Here are 13 crystals of two elements, each with its shear modulus and transverse speed of sound. The numbers come from calculations with CHGNet 0.3.0, run in the chgnet package.

| crystal | structure | shear modulus (GPa) | transverse speed of sound (km/s) |
|---|---|---|---|
| Si3N4 | Fd-3m | 143.3 | 6.0 |
| NbRh3 | Cu3Au type | 49.7 | 2.1 |
| ZrN | rock salt | 48.0 | 2.6 |
| Ta3Mo | P4/mmm | 26.6 | 1.3 |
| CoGe | CsCl type | 25.0 | 1.7 |
| CdPd | WC type | 15.2 | 1.2 |
| CuCl | wurtzite | 12.2 | 1.7 |
| LaAl2 | cubic Laves | 11.8 | 1.6 |
| Si5Ge3 | Amm2 | 7.4 | 1.5 |
| GaAs | NiAs type | 5.8 | 1.0 |
| GaSb | zinc blende | 5.3 | 1.0 |
| LaSb | rock salt | 4.8 | 0.9 |
| SnSe | rock salt | 2.7 | 0.7 |

In most cases, the crystals with the higher transverse speed of sound also show the higher shear modulus. The tendency does not hold for CuCl and Ta3Mo. Of the two, CuCl has the higher transverse speed of sound, at 1.7 km/s compared with 1.3 km/s. But its shear modulus of 12.2 GPa is lower than the 26.6 GPa of Ta3Mo. The transverse speed of sound is highest for Si3N4 (6.0 km/s) and lowest for SnSe (0.7 km/s).